The table below covers 6 point defects in crystals that contain gallium and gives the distance to the site's neighbours and change in volume per atom of each. AM05 calculations in SIESTA supply every value.

| crystal | crystal structure | defect | mean distance to neighbours (Å) | change in volume (%) |
|---|---|---|---|---|
| Ga2AsP | R3m | 25% Si | 2.44 | 1.0 |
| Ga5Pd | I4/mcm | Au-doped, cell of 24 atoms | 2.72 | 1.7 |
| AgGaS2 | I-42d | 25% Zn | 2.35 | 0.8 |
| GaSb | wurtzite | 5.56% Te | 2.77 | 1.1 |
| GaInSb2 | Cm | 8.33% Te | 2.85 | 1.5 |
| Al3Ga2P5 | R3m | 16.7% Si | 2.29 | -0.8 |

The distance to the site's neighbours and the change in volume per atom tend to rise together: a larger distance to the site's neighbours usually comes with a larger change in volume per atom. GaSb with 5.56% Te breaks the pattern relative to Au-doped Ga5Pd. Its distance to the site's neighbours is larger (2.77 Å against 2.72 Å), while its change in volume per atom is smaller (1.1 % against 1.7 %). The table's largest change in volume per atom belongs to Au-doped Ga5Pd (1.7 %), its smallest to Al3Ga2P5 with 16.7% Si (-0.8 %).